## Work function and mean nearest-neighbour distance for films with (0001) faces

For 8 films with (0001) faces, GPAW 26.7.0 calculations at the PBEsol level give the work function and mean nearest-neighbour distance shown below.

```
crystal           crystal structure                     film  work function (eV)  mean nearest-neighbour distance (Å)
Cu(0001)                        hcp                   12.3 Å               4.957                                 2.52
Ag3Au2(0001)                      –  12 Å, Ag at the surface               4.727                                 2.87
Ag(0001)                   P6_3/mmc                   11.8 Å               4.686                                 2.85
Ta3Re2Mo10(0001)                  –  14 Å, Re at the surface               4.582                                 2.61
VCrSi4(0001)                      –   8 Å, Cr at the surface               4.519                                 2.42
Ga(0001)                          –  12 Å, Ga at the surface               4.494                                 2.63
AlGa3(0001)                       –  12 Å, Al at the surface               4.394                                 2.62
Al(0001)                   P6_3/mmc                    4.7 Å               4.203                                 2.84
```

The largest mean nearest-neighbour distance belongs to Ag3Au2(0001) (2.87 Å), the smallest to VCrSi4(0001) (2.42 Å). Here work function says little about mean nearest-neighbour distance.